Calculated with vdW-DF-cx in SIESTA, the density of states near the Fermi level, degree of spin polarisation near the Fermi level and maximum atomic spin moment of 8 crystals that contain platinum are summarized in the following table. For the geometries, we relied on an earlier relaxation with PBEsol.

| crystal | structure | DOS within 0.2 eV of the Fermi level (states/eV per atom) | degree of spin polarisation (%) | max. spin moment of an atom (μB) |
|---|---|---|---|---|
| MnPtTe2 | Pmma | 0.68 | 15.7 | 3.2 |
| Fe6CuPt | P4/mmm | 1.18 | 28.6 | 2.5 |
| FeCo2Pt | P4/mmm | 1.05 | 43.1 | 2.7 |
| Fe6PdPt | P4/mmm | 1.12 | 55.1 | 2.7 |
| FeNiPdPt | P4/mmm | 0.90 | 58.6 | 3.1 |
| Fe6AgPt | P4/mmm | 1.04 | 62.5 | 2.6 |
| Fe6AuPt | P4/mmm | 1.00 | 62.7 | 2.6 |
| CoPt | CsCl type | 1.76 | 78.7 | 1.9 |

Of all entries, MnPtTe2 has the largest maximum atomic spin moment (3.2 μB) and CoPt the smallest (1.9 μB). Crystals with a higher density of states near the Fermi level tend to have a smaller maximum atomic spin moment. For FeCo2Pt and Fe6AuPt, the trend does not hold: the density of states near the Fermi level is 1.05 states/eV per atom for FeCo2Pt and 1.00 states/eV per atom for Fe6AuPt, whereas the maximum atomic spin moment is 2.7 μB and 2.6 μB, respectively, so the maximum atomic spin moment of FeCo2Pt is larger.